## Results for crystals that contain aluminium: band gap, volume per atom and formation energy

For 11 crystals that contain aluminium we compute the band gap, volume per atom and formation energy with LAK in VASP 6.6.1. The table gives the values. We compute the mean atomic mass from the formula rather than from the simulations.

```
crystal       structure  mean atomic mass (u)  band gap (eV)  volume per atom (Å³)  formation energy (eV/atom)
ScAlGaInO6           R3                    35            4.0                 10.68                     −2.7950
InAlN2             R-3m                    42            2.4                 10.58                     −0.4853
AlSb        zinc blende                    74            1.7                 30.77                     −0.2470
AlInSbP            P3m1                    74            0.6                 28.61                     −0.3755
Al3W2            I4/mmm                    90            0.0                 15.54                      0.0664
AlWMo              I4mm                   102            0.0                 15.87                     −0.0938
AlNiCu2           F-43m                    53            0.0                 12.18                     −0.2277
Al4Ni3Pt           Cmmm                    60            0.0                 12.71                     −0.7017
TiAl2Ni          P4/mmm                    40            0.0                 14.19                     −0.5489
AlAu2            I4/mmm                   140            0.0                 17.20                     −0.1728
Ti4AlSiC2         P-6m2                    34            0.0                 13.61                     −0.7703
```

In most cases a higher mean atomic mass comes with a larger volume per atom. InAlN2 departs from this tendency. Its mean atomic mass is higher than that of Ti4AlSiC2 (42 u against 34 u), but its volume per atom is smaller (10.58 Å³ against 13.61 Å³). AlWMo and AlSb also depart from the tendency. AlWMo has the higher mean atomic mass of the two, at 102 u against 74 u, yet its volume per atom of 15.87 Å³ is smaller than the 30.77 Å³ of AlSb.